For each of 6 crystals that contain lanthanum, the volume per atom, formation energy and effective electron mass were calculated with rev-vdW-DF2, using VASP 6.6.1, and are entered in the table.

```
crystal    structure  volume per atom (Å³)  formation energy (eV/atom)  electron mass (mₑ)
LaScO3          P2/m                 14.04                     -3.5805                1.32
La2Te2S         R-3m                 34.75                     -1.6524                0.51
LaNbPb2O6       Pmm2                 17.37                     -2.3779                0.41
La2GeI2         R-3m                 37.09                     -1.4890                0.36
La2GeBr2        R-3m                 33.20                     -1.6827                0.36
La2GeCl2        R-3m                 30.35                     -1.8136                0.35
```

Sorted by formation energy, the crystals stand in exactly the same order as sorted by volume per atom, without exception. The formation energy goes up steadily as one element is swapped for the next down its group (La2GeCl2 -1.8136 eV/atom, La2GeBr2 -1.6827 eV/atom, La2GeI2 -1.4890 eV/atom).